**Results for crystals of space group F222: lattice parameter b, lattice parameter c and density**

Calculated quantities: lattice parameter b, lattice parameter c and density. Set: 12 crystals of space group F222. Method: PBEsol. Program: SIESTA. The mean atomic mass is not a calculated result. It follows directly from the chemical formula.

```
crystal,mean atomic mass (u),b (Å),c (Å),density (g/cm³)
ScNbSi4,42,8.395,8.7639,4.6
ZrTiSi4,42,8.416,8.7468,4.6
ZrNiSi2Ge2,59,8.120,9.1201,6.3
ScVGe4,64,8.609,8.8688,6.7
TiTaSi4,57,8.232,8.5942,6.7
NbNiSi2Ge2,59,8.091,9.1916,6.8
ScNbGa4,69,8.157,9.3896,6.8
ScNbGe4,71,8.752,8.9929,7.1
ZrVGe4,72,8.646,8.9058,7.4
ScNbSn4,102,9.447,9.8285,7.9
HfNiSi2Ge2,73,8.089,9.0672,8.0
LuVGe4,86,8.731,9.0072,8.5
```

For ScNbSi4 4.6 g/cm³, ScNbGe4 7.1 g/cm³, ScNbSn4 7.9 g/cm³, which differ only in one element taken from successive periods of the same group, each step down the group raises the density. Crystals with a higher density mostly have a higher mean atomic mass as well. TiTaSi4 and ZrNiSi2Ge2 deviate from this tendency. TiTaSi4 has the higher density of the two (6.7 g/cm³ against 6.3 g/cm³), yet its mean atomic mass is lower than that of ZrNiSi2Ge2 (57 u against 59 u). ZrNiSi2Ge2 is less dense than TiTaSi4 although its atoms are heavier. The reason is the larger volume per atom of ZrNiSi2Ge2: 15.3 Å³ against 14.1 Å³. Since density is mean atomic mass divided by volume per atom, the larger volume more than offsets the higher mass. The density is almost equal for ScNbSn4 (7.9 g/cm³) and HfNiSi2Ge2 (8.0 g/cm³). The mean atomic mass, however, differs clearly: 102 u against 73 u.